### Computed density and mean nearest-neighbour distance in a set of crystals of two elements

For 6 crystals of two elements, the density and mean nearest-neighbour distance were calculated with rVV10+SOC, using the unnamed code. The results are given in the following table. Unlike the other columns, the mean atomic mass was not calculated but derived from the formula.

```
crystal           density (g/cm³)  mean nearest-neighbour distance (Å)  mean atomic mass (u)
PbSe (rock salt)              7.9                                 3.11                143.09
PbS (rock salt)               7.3                                 3.01                119.63
AlPt (CsCl type)             12.3                                 2.69                111.03
AlCu (P4/mmm)                 5.5                                 2.61                 45.26
AlNi (CsCl type)              5.8                                 2.51                 42.84
SiGe (P3m1)                   3.8                                 2.43                 50.36
```

As a tendency, the crystals whose mean atomic mass is higher also show a larger mean nearest-neighbour distance. SiGe and AlCu do not follow the tendency. The mean atomic mass is 50.36 u for SiGe and 45.26 u for AlCu, so higher for SiGe, while the mean nearest-neighbour distance of SiGe (2.43 Å) is smaller than that of AlCu (2.61 Å). The largest mean nearest-neighbour distance in the table is that of PbSe, at 3.11 Å, and the smallest is that of SiGe, at 2.43 Å.